The 7 point defects in crystals that contain phosphorus below are listed with their maximum gap near the Fermi level and outward shift of the neighbours, computed by PBEsol in VASP.

| crystal | crystal structure | defect | max. gap near the Fermi level (eV) | mean outward shift of neighbours (Å) |
|---|---|---|---|---|
| Mg2P2O7 | C2/m | O vacancy (site 2 of 3), cell of 32 atoms | 5.094 | -0.429 |
| Al3In2As4P | Imm2 | As vacancy (site 2 of 4), cell of 29 atoms | 0.648 | -0.263 |
| Al2GaIn2P5 | Cm | P-on-In antisite (site 2 of 2), cell of 30 atoms | 0.683 | -0.089 |
| Al4SbP3 | Cm | P-on-Al antisite (site 4 of 4), cell of 32 atoms | 0.313 | 0.039 |
| Al2AsP | R3m | P-on-Al antisite (next to 1 As and 3 P), cell of 28 atoms | 0.690 | 0.041 |
| Al2SbP | R3m | P-on-Al antisite (next to 1 P and 3 Sb), cell of 28 atoms | 0.266 | 0.048 |
| Al4Sb2AsP | R3m | Sb-on-P antisite, cell of 32 atoms | 0.291 | 0.179 |

A larger outward shift of the neighbours mostly goes with a smaller maximum gap near the Fermi level in these crystals. The trend does not hold for the P-on-Al antisite in Al2AsP relative to the As vacancy in Al3In2As4P: outward shift of the neighbours 0.041 Å against -0.263 Å, maximum gap near the Fermi level 0.690 eV against 0.648 eV. The crystal with the larger outward shift of the neighbours thus has the larger maximum gap near the Fermi level. Within the table, the 3 crystals that contain antimony show a mean maximum gap near the Fermi level of 0.290 eV, compared with 1.779 eV for those that do not. The maximum gap near the Fermi level ranges from 0.266 eV for the P-on-Al antisite in Al2SbP to 5.094 eV for the O vacancy in Mg2P2O7.